Calculations with PBE in CP2K gave the Poisson's ratio, Young's modulus, density of states near the Fermi level and elastic constant C11 of 12 crystals of two elements, which are collected in the table.

```
crystal            Poisson's ratio  Young's modulus (GPa)  DOS within 0.2 eV of the Fermi level (states/eV per atom)  C11 (GPa)
Ge3Sn (P-4m2)                0.231                     82                                                      0.066      98.05
TaGe (rock salt)             0.321                    163                                                      0.612     367.32
Ge3C (R3m)                   0.235                    130                                                      0.131     141.85
TaN (WC type)                0.209                    591                                                      0.032     637.32
WPb2 (P6_422)                0.354                     79                                                      0.672     111.56
Li3Ag (I4/mmm)               0.325                     27                                                      0.362      35.46
Nb3W (P4/mmm)                0.410                    108                                                      1.130     251.08
CuRu (CsCl type)             0.373                    162                                                      1.296     222.79
SiSn (R-3m)                  0.220                     90                                                      0.223     109.72
LaTe (rock salt)             0.341                     54                                                      0.597     142.80
ScC (rock salt)              0.293                    192                                                      0.701     302.42
VZn3 (Cu3Au type)            0.265                    164                                                      0.506     175.09
```

In general, the Young's modulus is higher where the elastic constant C11 is higher. An exception is found in LaTe and SiSn: the elastic constant C11 of LaTe is higher (142.80 GPa against 109.72 GPa), but its Young's modulus of 54 GPa is lower than the 90 GPa of SiSn. Among these crystals the elastic constant C11 is highest for TaN (637.32 GPa) and lowest for Li3Ag (35.46 GPa).